Computed ionisation energy, electron affinity, mean nearest-neighbour distance and band gap of films with (11-20) faces that contain antimony

We calculate the ionisation energy, electron affinity, mean nearest-neighbour distance and band gap of 17 films with (11-20) faces that contain antimony with PBE, using VASP 6.6.1, and collect the results below.

| crystal | crystal structure | film | ionisation energy (eV) | electron affinity (eV) | mean nearest-neighbour distance (Å) | band gap (eV) |
|---|---|---|---|---|---|---|
| CsSbF6(11-20) | R-3 | 4.1 Å | 9.273 | 3.976 | 2.06 | 5.3 |
| Al4GaSb2As3(11-20) | R3m | 4.2 Å | 5.328 | 3.681 | 2.47 | 1.6 |
| Ga2SbP(11-20) | P3m1 | 4.1 Å | 5.319 | 3.772 | 2.40 | 1.5 |
| GaInSbP(11-20) | P3m1 | 4.3 Å | 5.227 | 3.796 | 2.46 | 1.4 |
| AlInSbAs(11-20) | R3m | 4.4 Å | 5.193 | 3.694 | 2.56 | 1.5 |
| InBSbP(11-20) | P3m1 | 3.9 Å | 5.130 | 4.223 | 2.13 | 0.9 |
| CdSnSbP(11-20) | R3m | 4.4 Å | 5.085 | 4.159 | 2.56 | 0.9 |
| AlInSbP(11-20) | R3m | 6.4 Å | 4.953 | 4.752 | 2.52 | 0.2 |
| Al2GaSb2As(11-20) | P3m1 | 6.4 Å | 4.948 | 4.756 | 2.58 | 0.2 |
| Ga2SbAs(11-20) | P3m1 | 8.4 Å | 4.926 | 3.844 | 2.52 | 1.1 |
| Al2In3Sb3As2(11-20) | R3m | 6.7 Å | 4.904 | 4.506 | 2.66 | 0.4 |
| Al3GaSb3As(11-20) | R3m | 8.6 Å | 4.871 | 4.043 | 2.60 | 0.8 |
| GaAlSb2(11-20) | P3m1 | 11.0 Å | 4.822 | 3.873 | 2.67 | 0.9 |
| B2SbP(11-20) | P3m1 | 6.9 Å | 4.787 | 4.281 | 1.99 | 0.5 |
| Al2Ga2BiSb2P(11-20) | – | 9 Å, P at the surface | 4.752 | 4.154 | 2.55 | 0.6 |
| GaInSb2(11-20) | R3m | 9.1 Å | 4.575 | 3.955 | 2.73 | 0.6 |
| AlBSbAs(11-20) | R3m | 5.8 Å | 4.139 | 4.053 | 2.20 | 0.0 |

The band gap and the ionisation energy mostly increase together across the table. Compare GaAlSb2(11-20) and AlInSbP(11-20). The band gap of GaAlSb2(11-20) is larger, 0.9 eV against 0.2 eV, yet its ionisation energy of 4.822 eV is lower than the 4.953 eV of AlInSbP(11-20). CsSbF6(11-20) tops the table in ionisation energy with 9.273 eV. AlBSbAs(11-20) sits at the bottom with 4.139 eV.